I computed the band gaps for 8 crystals that contain oxygen with PBE0@PBE, using GPAW 26.7.0, and collect the results in the following table. I did not relax the structures again, as this had been done beforehand with r2SCAN. The mean atomic mass is not a result of my calculations. It follows directly from the formula.

```json
[
  {"crystal": "HfO2 (Pbca)", "band gap (eV)": 6.566, "mean atomic mass (u)": 70},
  {"crystal": "PbSb2O6 (P-31m)", "band gap (eV)": 4.018, "mean atomic mass (u)": 61},
  {"crystal": "HfSnO4 (P-42_1m)", "band gap (eV)": 5.180, "mean atomic mass (u)": 60},
  {"crystal": "Y2HfO5 (Cmcm)", "band gap (eV)": 6.627, "mean atomic mass (u)": 55},
  {"crystal": "Sr2TaAlO6 (P4/mmm)", "band gap (eV)": 3.646, "mean atomic mass (u)": 48},
  {"crystal": "LaLuSi2O7 (C2)", "band gap (eV)": 7.451, "mean atomic mass (u)": 44},
  {"crystal": "K2NbSbO6 (Amm2)", "band gap (eV)": 3.197, "mean atomic mass (u)": 39},
  {"crystal": "CdMoSiO6 (P312)", "band gap (eV)": 4.312, "mean atomic mass (u)": 37}
]
```

Knowing the band gap of a crystal in this table tells me little about its mean atomic mass. Split into two groups, the table gives a mean band gap of 6.124 eV for the 3 crystals that contain hafnium and 4.525 eV for all others. The band gap is nearly the same for HfO2 and Y2HfO5 (6.566 eV and 6.627 eV), yet their mean atomic masses differ clearly: 70 u and 55 u. In this table LaLuSi2O7 has the largest band gap, 7.451 eV, and K2NbSbO6 the smallest, 3.197 eV.